For 9 films with (010) faces we compute the electron affinity, ionisation energy, minimum direct gap and mean nearest-neighbour distance with PBEsol in VASP 6.6.1. The table gives the values.

| crystal | crystal structure | film | electron affinity (eV) | ionisation energy (eV) | minimum direct gap (eV) | mean nearest-neighbour distance (Å) |
|---|---|---|---|---|---|---|
| NaBiS2(010) | Fdd2 | 5.8 Å | 4.0 | 5.0 | 0.99 | 2.61 |
| AlGaAsP(010) | Pmc2_1 | 13.6 Å | 4.2 | 5.2 | 1.17 | 2.38 |
| Al4SbAs2P(010) | Cm | 8.1 Å | 4.3 | 5.3 | 1.22 | 2.42 |
| AlGa2As2P(010) | Imm2 | 7.9 Å | 4.2 | 5.2 | 1.36 | 2.39 |
| Al5InAs6(010) | Cm | 18.3 Å | 4.4 | 5.3 | 1.45 | 2.46 |
| MgZn2O3(010) | Imm2 | 9.7 Å | 4.5 | 6.2 | 1.78 | 1.92 |
| Al2GaInS6(010) | Cm | 5.5 Å | 4.2 | 6.1 | 1.86 | 2.25 |
| HfTiO4(010) | Pc | 14.2 Å | 4.9 | 7.5 | 2.68 | 1.90 |
| BaSrI2F2(010) | P2_1/m | 6.8 Å | 1.6 | 5.6 | 4.06 | 2.66 |

In most cases a higher ionisation energy comes with a larger minimum direct gap. MgZn2O3(010) departs from this tendency. Its ionisation energy is higher than that of BaSrI2F2(010) (6.2 eV against 5.6 eV), but its minimum direct gap is smaller (1.78 eV against 4.06 eV). HfTiO4(010) has the highest ionisation energy in the table (7.5 eV), and NaBiS2(010) has the lowest ionisation energy (5.0 eV). For the 4 crystals that contain arsenic, the mean ionisation energy is 5.2 eV, compared with 6.1 eV for the rest.